All lattice parameter c and mean nearest-neighbour distance values for the 6 crystals of space group P31m that contain chlorine below were calculated in GPAW at the PBEsol level.

| crystal | c (Å) | mean nearest-neighbour distance (Å) |
|---|---|---|
| Ca6P3Br2Cl | 7.4108 | 2.8085 |
| Ca6As3Br2Cl | 7.4346 | 2.8514 |
| Na2Cu3AgCl6 | 6.8116 | 2.3714 |
| NaCu3Ag2Cl6 | 6.8153 | 2.3552 |
| Ca6Sb3Br2Cl | 7.4920 | 2.9286 |
| Ca6Bi3Br2Cl | 7.5164 | 2.9453 |

The lattice parameter c and the mean nearest-neighbour distance tend to rise together: where the lattice parameter c is larger, the mean nearest-neighbour distance is mostly larger too. The tendency does not hold for every pair. NaCu3Ag2Cl6 has the larger lattice parameter c (6.8153 Å against 6.8116 Å for Na2Cu3AgCl6), yet its mean nearest-neighbour distance of 2.3552 Å is smaller than that of Na2Cu3AgCl6, at 2.3714 Å. The mean nearest-neighbour distance increases step by step along the series Ca6P3Br2Cl 2.8085 Å, Ca6As3Br2Cl 2.8514 Å, Ca6Sb3Br2Cl 2.9286 Å, Ca6Bi3Br2Cl 2.9453 Å. The mean nearest-neighbour distance ranges from 2.3552 Å for NaCu3Ag2Cl6 up to 2.9453 Å for Ca6Bi3Br2Cl.

The calculations do not establish that each of these crystals can be made, and some of them have so far existed only on paper.